## Mean nearest-neighbour distance, surface energy and net spin moment per atom of films with (100) faces

Below are calculated mean nearest-neighbour distance, surface energy and net spin moment per atom for 8 films with (100) faces. Method: PBEsol, program: VASP 6.6.1.

```
crystal        crystal structure    film  mean nearest-neighbour distance (Å)  surface energy (J/m²)  net moment per atom (μB)
Fe2Co(100)                  Fmmm   7.0 Å                                2.357                  2.924                      2.36
FeNi4(100)                  C2/m   3.6 Å                                2.359                  2.702                      1.11
Fe3Ni2Pt(100)               C2/m  11.5 Å                                2.447                  2.584                      1.65
NiCu(100)                   C2/m   6.2 Å                                2.395                  2.329                      0.22
VAl3(100)                 I4/mmm   5.6 Å                                2.641                  2.088                      0.11
VRh2Sn(100)               I4/mmm   4.0 Å                                2.580                  1.900                      0.00
MnAlGe(100)               P4/nmm   9.6 Å                                2.473                  1.649                      0.75
TiVO4(100)                  Cmmm  12.9 Å                                1.834                  0.420                      0.17
```

- Net spin moment per atom and surface energy tend to move together here. The crystals with a larger net spin moment per atom mostly show a higher surface energy.
- Compare MnAlGe(100) and VAl3(100): MnAlGe(100) has a net spin moment per atom of 0.75 μB and VAl3(100) one of 0.11 μB, so MnAlGe(100) has the larger net spin moment per atom. Its surface energy is lower, though: 1.649 J/m² for MnAlGe(100), 2.088 J/m² for VAl3(100).
- A further exception: TiVO4(100) has a larger net spin moment per atom than VRh2Sn(100) (0.17 μB and 0.00 μB), and still its surface energy of 0.420 J/m² is lower than the 1.900 J/m² of VRh2Sn(100).
- Fe2Co(100) has the largest net spin moment per atom in the table at 2.36 μB, and VRh2Sn(100) the smallest at 0.00 μB.
- Splitting the table: 3 crystals contain iron, and their mean net spin moment per atom is 1.71 μB, against 0.25 μB for the remaining ones.